For 10 films that contain gallium, the mean nearest-neighbour distance and surface energy given below were calculated with SevenNet-l3i5 in SevenNet 0.13.0.

<table>
<tr><th>crystal</th><th>crystal structure</th><th>film</th><th>mean nearest-neighbour distance (Å)</th><th>surface energy (J/m²)</th></tr>
<tr><td>AlGaO3(11-20)</td><td>R3c</td><td>7.3 Å</td><td>1.856</td><td>1.481</td></tr>
<tr><td>AlGaInN3(100)</td><td>P2_1</td><td>9.8 Å</td><td>1.938</td><td>1.417</td></tr>
<tr><td>TaGaO4(001)</td><td>P2/c</td><td>7.4 Å</td><td>1.920</td><td>1.333</td></tr>
<tr><td>Ga2CO(11-20)</td><td>P3m1</td><td>5.0 Å</td><td>1.934</td><td>1.093</td></tr>
<tr><td>GaCuO2(11-20)</td><td>P6_3/mmc</td><td>7.6 Å</td><td>1.877</td><td>0.852</td></tr>
<tr><td>Al2GaAs2P(11-20)</td><td>P3m1</td><td>5.9 Å</td><td>2.404</td><td>0.732</td></tr>
<tr><td>Al3Ga2(010)</td><td>C2/m</td><td>7.4 Å</td><td>2.774</td><td>0.563</td></tr>
<tr><td>GaAs(10-10)</td><td>wurtzite</td><td>6.9 Å</td><td>2.422</td><td>0.475</td></tr>
<tr><td>Ga3In2As5(11-20)</td><td>R3m</td><td>4.2 Å</td><td>2.473</td><td>0.392</td></tr>
<tr><td>AlGaAg2As2I2(100)</td><td>C2</td><td>9.2 Å</td><td>2.535</td><td>0.343</td></tr>
</table>

The surface energy broadly decreases as the mean nearest-neighbour distance increases across the table. The trend does not hold for AlGaInN3(100) relative to GaCuO2(11-20). The mean nearest-neighbour distance is larger for AlGaInN3(100) (1.938 Å) than for GaCuO2(11-20) (1.877 Å), while the surface energy is higher for AlGaInN3(100) (1.417 J/m²) than for GaCuO2(11-20) (0.852 J/m²). Another counterexample concerns Al3Ga2(010) and Ga3In2As5(11-20). Although Al3Ga2(010) has the larger mean nearest-neighbour distance of the two (2.774 Å versus 2.473 Å), its surface energy is higher (0.563 J/m² versus 0.392 J/m²).